The numbers below are calculated, not measured. They give band gaps for 10 crystals of space group P-3m1, from MS2 runs in GPAW 26.7.0. The structures were relaxed first, with r2SCAN. These calculations used them as they were. The mean atomic mass isn't a calculated result. It follows from the formula.

```
crystal    mean atomic mass (u)  band gap (eV)
LaSc2AlO6                    35           3.33
CsAu3Te2                    163           2.11
Rb2PtC2                      78           1.14
SrZn2P2                      56           1.06
Bi2O3                        93           1.05
CoCuSn2                      90           0.00
V4AsPC2                      42           0.00
Ti3Be2Ga                     39           0.00
SrZn2Sb2                     92           0.00
Sc3CoCu2                     53           0.00
```

There is no clear trend between mean atomic mass and band gap in these crystals.